We calculated the lattice parameter a and shear modulus of 6 crystals of space group F-43m that contain gold with PBEsol, using GPAW, and collected the results in the table below.

\begin{tabular}{lrr}
\hline
crystal & a (Å) & shear modulus (GPa) \\
\hline
Li2AuGe & 6.17 & 35.5 \\
Li2GaAu & 6.17 & 31.5 \\
LuInCuAu & 6.65 & 30.8 \\
Li2AuSn & 6.45 & 29.0 \\
Na2AuSn & 6.95 & 17.4 \\
LiCdAuSn & 6.69 & 10.9 \\
\hline
\end{tabular}

The shear modulus is highest for Li2AuGe (35.5 GPa) and lowest for LiCdAuSn (10.9 GPa). Where the shear modulus is higher, the lattice parameter a is usually smaller. The tendency does not hold for LuInCuAu and Li2AuSn. With 30.8 GPa, LuInCuAu has a higher shear modulus than Li2AuSn (29.0 GPa), while its lattice parameter a, 6.65 Å, is larger than that of Li2AuSn (6.45 Å). The mean shear modulus is 19.1 GPa among the 3 crystals that contain tin and 32.6 GPa among the others.